Crystals that contain cadmium and their calculated volume per atom, density and band gap

This brief covers 9 crystals that contain cadmium. Their volume per atom, density and band gap, as listed in the table, were calculated with PBE in VASP.

```
crystal      structure  volume per atom (Å³)  density (g/cm³)  band gap (eV)
Sc2Cd     antifluorite                 26.71              4.2            0.0
Cd3HgS4          I-42m                 26.13              5.3            0.6
Be3CdTe4        Pmn2_1                 25.56              5.3            1.8
Mg2CdS3         I4/mmm                 18.94              3.8            1.2
ZnCdSe2            R3m                 26.70              5.2            0.6
Be3CdS4         Pmn2_1                 16.94              3.3            3.2
Cd2Te        CdI2 type                 28.58              6.8            0.0
CdS             P4/nmm                 36.83              3.3            0.0
Be3CdSe4        Pmn2_1                 20.00              4.7            2.5
```

- The group series Be3CdS4 3.2 eV, Be3CdSe4 2.5 eV, Be3CdTe4 1.8 eV shows a steady decrease in band gap from each member to the next.
- Crystals with a larger band gap tend to have a smaller volume per atom.
- The tendency does not hold for Be3CdTe4 and Mg2CdS3. Although Be3CdTe4 has a larger band gap (1.8 eV, against 1.2 eV for Mg2CdS3), its volume per atom of 25.56 Å³ is larger than the 18.94 Å³ of Mg2CdS3.

Measured band gaps are usually larger than those calculated with PBE.